The table covers 10 crystals of space group Pmmm that contain copper. Its columns give the mean nearest-neighbour distance, longitudinal speed of sound, Poisson's ratio and Debye temperature, as calculated with PBEsol in VASP 6.6.1.

```
crystal     mean nearest-neighbour distance (Å)  longitudinal speed of sound (km/s)  Poisson's ratio  elastic Debye temperature (K)
AlCoCu                                    2.369                                6.13             0.29                            463
AlNiCu                                    2.385                                5.81             0.32                            416
Nb2AlCu                                   2.713                                5.71             0.34                            373
CoNiCu2                                   2.451                                5.57             0.34                            417
TiCu2Mo                                   2.583                                5.56             0.35                            375
TiNbCu2                                   2.653                                5.39             0.35                            359
AlNiCuIr                                  2.509                                5.34             0.33                            389
NiCuPd4Sn2                                2.685                                4.81             0.34                            319
Ta2AlCu                                   2.749                                4.77             0.33                            325
AlCuAgPt                                  2.636                                4.54             0.37                            290
```

Crystals with a higher Debye temperature mostly have a smaller mean nearest-neighbour distance. Nb2AlCu goes against this tendency when set beside AlCuAgPt. Its Debye temperature is higher (373 K against 290 K). Its mean nearest-neighbour distance is larger (2.713 Å against 2.636 Å).

Calculations of this kind do not show whether all of these crystals can be made. Some of them exist only on paper.